Calculations with r2SCAN in the unnamed plane-wave code give the maximum atomic spin moment and density of states near the Fermi level of 8 point defects in crystals that contain boron, collected in the table. These calculations start from structures relaxed with PBEsol.

| crystal | crystal structure | defect | max. spin moment of an atom (μB) | DOS within 0.4 eV of the Fermi level (states/eV per atom) |
|---|---|---|---|---|
| Fe2B | I4/mcm | B vacancy, cell of 23 atoms | 2.4 | 0.568 |
| CoNiB | Ima2 | O interstitial, cell of 25 atoms | 1.1 | 0.648 |
| Co3NiB2 | Cmmm | 16.7% Pt | 1.5 | 0.672 |
| FeCoB | Ima2 | 12.5% C | 2.4 | 0.513 |
| FeNiB2 | I-4m2 | 25% Cu | 1.4 | 0.417 |
| FeNi3B4 | Pm | Fe vacancy, cell of 31 atoms | 1.6 | 0.322 |
| MnFe2NiB2 | Fmm2 | Co-doped, cell of 36 atoms | 2.6 | 0.505 |
| FeCo2NiB2 | Cm | Ru-doped, cell of 36 atoms | 2.5 | 0.710 |

Across these crystals, the maximum atomic spin moment does not follow the density of states near the Fermi level in any evident way. The maximum atomic spin moment spans from 1.1 μB for the O interstitial in CoNiB to 2.6 μB for Co-doped MnFe2NiB2.